The following volume per atom and density of 8 crystals that contain tantalum were calculated with VASP 6.6.1 at the PW91 level. Mean atomic masses are taken from the formulas, not from the calculations.

| crystal | structure | volume per atom (Å³) | density (g/cm³) | mean atomic mass (u) |
|---|---|---|---|---|
| TaNbBi2 | Pc | 23.48 | 12.232 | 173.0 |
| Ta2NbN3 | P-6 | 11.69 | 11.761 | 82.8 |
| Ta2VN3 | P-6 | 10.88 | 11.567 | 75.8 |
| TaMo5 | P4/mmm | 16.22 | 11.271 | 110.1 |
| TaNbC2 | R-3m | 11.39 | 10.861 | 74.5 |
| TaGe | Cmmm | 19.67 | 10.704 | 126.8 |
| LuTaO4 | P-4m2 | 11.26 | 10.317 | 70.0 |
| Zr2TaSbN4 | P-6m2 | 13.21 | 8.506 | 67.6 |

As a rule, though not strictly, volumes per atom and mean atomic masses rise together in this table. Compare Zr2TaSbN4 with Ta2VN3: the volume per atom is 13.21 Å³ against 10.88 Å³, while the mean atomic mass is 67.6 u against 75.8 u, so the mean atomic mass of Zr2TaSbN4 is lower despite its larger volume per atom.

Volumes from PW91 are usually a little larger than measured ones, which makes the densities slightly too low.